## Maximum zone-centre phonon frequency without LO shift and volume per atom across crystals of four elements

Let's look at 12 crystals of four elements. We use CP2K 2026.2 with LDA to calculate their maximum zone-centre phonon frequency without LO shift and volume per atom, and the table sums them up.

| crystal | structure | max. phonon at Γ, no LO shift (cm⁻¹) | volume per atom (Å³) |
|---|---|---|---|
| Y2ScAlO6 | R-3 | 740.4 | 10.9 |
| AlSbPN | P3m1 | 610.5 | 18.3 |
| Al4TeSeS2 | Pm | 470.0 | 25.0 |
| Al2GaBiAs2 | P3m1 | 366.4 | 25.0 |
| AlGaIn2As4 | P-4m2 | 359.9 | 24.8 |
| Ga4SbAs2P | Pmm2 | 359.8 | 22.8 |
| Ga2InAs2P | I-4m2 | 344.1 | 23.0 |
| ZnSnAsP | P3m1 | 325.9 | 22.9 |
| Tl2Ge2Br3Cl3 | P-4m2 | 225.6 | 27.9 |
| CdHgSnSe3 | P3m1 | 186.9 | 30.3 |
| Bi2Sb4Te3Se6 | C2/m | 184.8 | 27.9 |
| CsCdI2Br | Pmmm | 169.8 | 36.4 |

When the volume per atom goes up, the maximum zone-centre phonon frequency without LO shift mostly goes down. Compare Al4TeSeS2 with ZnSnAsP. With 25.0 Å³ against 22.9 Å³, Al4TeSeS2 has the larger volume per atom, yet its maximum zone-centre phonon frequency without LO shift of 470.0 cm⁻¹ comes out higher than the 325.9 cm⁻¹ we find for ZnSnAsP. LDA tends to underestimate volumes a little, and that pushes the densities slightly above measured values.